Table of density of states near the Fermi level and work function for films with (100) faces that contain antimony

The following table collects the calculated density of states near the Fermi level and work function of 10 films with (100) faces that contain antimony. The calculations were carried out in GPAW at the PBE level. The crystal structures had previously been relaxed with PBEsol.

| crystal | crystal structure | film | DOS within 0.2 eV of the Fermi level (states/eV per atom) | work function (eV) |
|---|---|---|---|---|
| AlIn2Sb2N(100) | I-4m2 | 8.2 Å | 0.151 | 4.09 |
| BeAuSb(100) | P6_3mc | 6.5 Å | 0.244 | 4.31 |
| AlSb(100) | I-4m2 | 21.7 Å | 0.349 | 4.17 |
| InSb(100) | I-4m2 | 17.4 Å | 0.434 | 4.15 |
| In2SbAs(100) | – | 12 Å, As at the surface | 0.445 | 4.36 |
| AuSn2Sb2(100) | Aea2 | 6.6 Å | 0.589 | 4.09 |
| CoSbS(100) | Pmn2_1 | 8.9 Å | 0.669 | 4.76 |
| GaNi2Sb(100) | Pmn2_1 | 7.3 Å | 0.745 | 4.53 |
| NbGeSb(100) | P4/nmm | 7.4 Å | 0.779 | 4.35 |
| InCo2Sb(100) | C2/m | 6.0 Å | 1.055 | 3.87 |

The highest density of states near the Fermi level in the table belongs to InCo2Sb(100), with 1.055 states/eV per atom, and the lowest to AlIn2Sb2N(100), with 0.151 states/eV per atom. The work function gives no reliable indication of the density of states near the Fermi level in this set.